Calculations with PW91 in SIESTA supplied the band gap and mean nearest-neighbour distance for the 6 films that contain tin listed here.

| crystal | crystal structure | film | band gap (eV) | mean nearest-neighbour distance (Å) |
|---|---|---|---|---|
| SnSb(100) | P4/mmm | 9.3 Å | 0.0 | 3.0261 |
| CuAu3Sn4(100) | C2/m | 11.0 Å | 0.0 | 2.7077 |
| Ti2Si2GeSn(010) | – | 8 Å, Sn at the surface | 0.0 | 2.5621 |
| Rb2SnF6(11-20) | P-3m1 | 9.3 Å | 4.4 | 2.2063 |
| Li2SnN2(10-11) | P-3m1 | 5.1 Å | 1.0 | 2.1540 |
| SnO2(100) | rutile | 9.6 Å | 1.1 | 2.0845 |

The largest mean nearest-neighbour distance in the table belongs to SnSb(100) (3.0261 Å), the smallest to SnO2(100) (2.0845 Å). Broadly speaking, mean nearest-neighbour distance and band gap move in opposite directions in this table. The tendency does not hold everywhere. For Rb2SnF6(11-20), the mean nearest-neighbour distance is 2.2063 Å, above the 2.1540 Å of Li2SnN2(10-11), but the band gap of Rb2SnF6(11-20), 4.4 eV, is larger than that of Li2SnN2(10-11), 1.0 eV.